# Point defects in crystals that contain zinc with their calculated maximum shift of a host atom, maximum gap near the Fermi level and outward shift of the neighbours

The maximum shift of a host atom, maximum gap near the Fermi level and outward shift of the neighbours of 8 point defects in crystals that contain zinc are collected here. Each value is the result of a calculation with PBEsol in VASP.

```
crystal      crystal structure                                               defect  max. shift of a host atom (Å)  max. gap near the Fermi level (eV)  mean outward shift of neighbours (Å)
Mg5ZnO6                   C2/m  O vacancy (next to 4 Mg and 2 Zn), cell of 23 atoms                          0.268                               2.126                                   0.0
Mg5ZnS6                   C2/m           Mg vacancy (site 2 of 3), cell of 23 atoms                          0.082                               1.789                                   0.0
ZnAlGaO4                   R3m                  Ga-on-Zn antisite, cell of 28 atoms                          0.102                               1.947                                  −0.1
ZnS                        R3m            S vacancy (site 4 of 7), cell of 41 atoms                          0.585                               2.025                                  −0.3
ZnCO3                     R-3c                   Zn-on-C antisite, cell of 40 atoms                          0.472                               3.276                                   0.5
Zn2AlGa3O8                R-3m                  Al-on-Ga antisite, cell of 28 atoms                          0.063                               2.867                                  −0.1
Zn2Pb6Se5S3                 Pm    Se-on-S antisite (next to 3 Zn), cell of 32 atoms                          0.102                               0.517                                   0.1
ZnTe                  wurtzite                         Te vacancy, cell of 35 atoms                          1.176                               1.438                                  −0.1
```

The Zn-on-C antisite in ZnCO3 has the largest maximum gap near the Fermi level in the table, 3.276 eV. The smallest maximum gap near the Fermi level belongs to the Se-on-S antisite in Zn2Pb6Se5S3, at 0.517 eV. The maximum gap near the Fermi level does not follow the outward shift of the neighbours in any consistent way here. Crystals that contain oxygen, 4 in all, average 2.554 eV in maximum gap near the Fermi level, against 1.442 eV for the rest.